# The density of states near the Fermi level, Young's modulus, degree of spin polarisation near the Fermi level and maximum atomic spin moment of crystals that contain palladium

Using the unnamed code at the PBE level, the density of states near the Fermi level, Young's modulus, degree of spin polarisation near the Fermi level and maximum atomic spin moment were worked out for 6 crystals that contain palladium, as the table shows.

```
crystal             DOS within 0.2 eV of the Fermi level (states/eV per atom)  Young's modulus (GPa)  degree of spin polarisation (%)  max. spin moment of an atom (μB)
GdPdRuSi2 (I-4m2)                                                       0.499                    210                             4.66                              6.98
Fe2CoPd (P4/mmm)                                                        0.690                    194                            58.29                              2.89
FePd3 (Cu3Au type)                                                      0.872                    178                            48.40                              3.35
FePd (R-3m)                                                             0.922                    170                            68.79                              2.97
FePd3 (Pmmm)                                                            0.769                    158                            49.95                              3.24
Mn2Pd (P-3m1)                                                           0.961                    134                             8.16                              3.45
```

The Young's modulus ranged from 134 GPa for Mn2Pd to 210 GPa for GdPdRuSi2. The Young's modulus and the density of states near the Fermi level tended to move in opposite directions in this table. The tendency did not hold for FePd3 (Cu3Au type) and FePd3 (Pmmm). Although FePd3 (Cu3Au type) had the higher Young's modulus, 178 GPa against 158 GPa, its density of states near the Fermi level was higher (0.872 states/eV per atom against 0.769 states/eV per atom).